This table gives computed density of states near the Fermi level, lattice parameter a and band gap for 9 crystals of space group R-3m that contain nitrogen. The calculations used optB88-vdW as implemented in SIESTA. The calculations do not produce the mean atomic mass. We obtain it from the formula of each crystal.

| crystal | DOS within 0.2 eV of the Fermi level (states/eV per atom) | mean atomic mass (u) | a (Å) | band gap (eV) |
|---|---|---|---|---|
| Ba2N | 0.60 | 96 | 3.967 | 0.000 |
| Hf3TiN4 | 0.32 | 80 | 3.180 | 0.000 |
| Zr2Hf2C3N | 0.15 | 74 | 3.299 | 0.000 |
| Zr4HfN5 | 0.35 | 61 | 3.243 | 0.000 |
| RuMoN2 | 0.80 | 56 | 3.216 | 0.000 |
| NbMoN2 | 0.72 | 54 | 3.154 | 0.000 |
| ZrMoN2 | 0.57 | 54 | 3.215 | 0.000 |
| CrMoN2 | 0.55 | 44 | 2.954 | 0.000 |
| VMoN2 | 0.90 | 44 | 2.921 | 0.000 |

A larger lattice parameter a usually goes with a higher mean atomic mass in this set. Zr4HfN5 and Hf3TiN4 form an exception. Zr4HfN5 leads in lattice parameter a, with 3.243 Å against 3.180 Å. Its mean atomic mass is lower nonetheless, with 61 u against 80 u. The lattice parameter a reaches its maximum of 3.967 Å for Ba2N. Its minimum, 2.921 Å, belongs to VMoN2.